**Crystals that contain gallium and their calculated bulk modulus and transverse speed of sound**

Calculated values of the bulk modulus and transverse speed of sound are reported for 13 crystals that contain gallium. UPET was used throughout, with PET-OMAD-S as the method.

```
crystal             bulk modulus (GPa)  transverse speed of sound (km/s)
Al2GaN3 (I-4m2)                    190                             5.065
ScAl2GaN4 (P3m1)                   175                             4.351
Ga3InB2P6 (P-4m2)                   98                             3.607
Ga4SbPN2 (I-42m)                    98                             2.989
Ba2AlGaSi2H2 (Cm)                   49                             2.876
Sc3Ta3Ga2N2 (Amm2)                 144                             2.861
Ga2SbP (I-42d)                      63                             2.699
Ga3In2As3N2 (Imm2)                  86                             2.589
Al3Ga2Sb4As (Imm2)                  53                             2.473
GaAlSb2 (P-4m2)                     48                             2.385
Ga4In3Sb2As5 (R3m)                  52                             2.176
Ga2InSb3 (P3m1)                     45                             2.018
ZnGaInSe4 (I-4)                     37                             2.000
```

The transverse speed of sound ranges from 2.000 km/s for ZnGaInSe4 to 5.065 km/s for Al2GaN3. Crystals with a higher transverse speed of sound tend to have a higher bulk modulus as well. Contrary to this tendency, Ba2AlGaSi2H2 has a higher transverse speed of sound than Ga3In2As3N2 (2.876 km/s against 2.589 km/s), while its bulk modulus is lower (49 GPa against 86 GPa). The transverse speed of sound of Ba2AlGaSi2H2 and Sc3Ta3Ga2N2 is almost the same (2.876 km/s and 2.861 km/s), but their bulk modulus differs clearly (49 GPa and 144 GPa).